Calculated with PBEsol in Quantum ESPRESSO, the density, formation energy, mean nearest-neighbour distance and minimum direct gap of 10 crystals that contain bismuth are collected in the table below.

```
crystal    structure  density (g/cm³)  formation energy (eV/atom)  mean nearest-neighbour distance (Å)  minimum direct gap (eV)
ScAl2BiO6      P-3m1              5.9                       -2.64                               1.9353                     2.43
Sc2AlBiO6         R3              5.9                       -2.80                               2.0023                     2.56
ScBiO3           R3m              7.0                       -2.38                               2.0458                     3.27
Sc3BiO6           R3              5.9                       -2.99                               2.0869                     3.01
InBiO3            Cm              7.8                       -1.35                               2.0984                     2.77
ScBiO3           R32              7.2                       -2.34                               2.1590                     2.27
Ba3Bi2O6      I4/mmm              7.3                       -2.03                               2.3137                     0.90
YBi2IO4       P4/mmm              8.0                       -2.01                               2.4243                     1.88
Rb3BiCl6       Fm-3m              3.0                       -1.60                               2.9926                     3.89
TlBiTe2         R-3m              8.2                       -0.28                               3.1887                     0.22
```

Of all entries, TlBiTe2 has the largest mean nearest-neighbour distance at 3.1887 Å, while ScAl2BiO6 has the smallest at 1.9353 Å. Mean nearest-neighbour distance and formation energy tend to rise together here, with some exceptions. Compare Sc3BiO6 with ScAl2BiO6. The mean nearest-neighbour distance of Sc3BiO6 is larger (2.0869 Å against 1.9353 Å), yet its formation energy (-2.99 eV/atom) is lower than that of ScAl2BiO6 (-2.64 eV/atom). Likewise, Ba3Bi2O6 shows a larger mean nearest-neighbour distance than InBiO3 (2.3137 Å vs. 2.0984 Å), while its formation energy is lower (-2.03 eV/atom vs. -1.35 eV/atom). With a mean nearest-neighbour distance of 2.0869 Å for Sc3BiO6 and 2.0984 Å for InBiO3, the two are close in mean nearest-neighbour distance. Their formation energies, -2.99 eV/atom and -1.35 eV/atom, are not.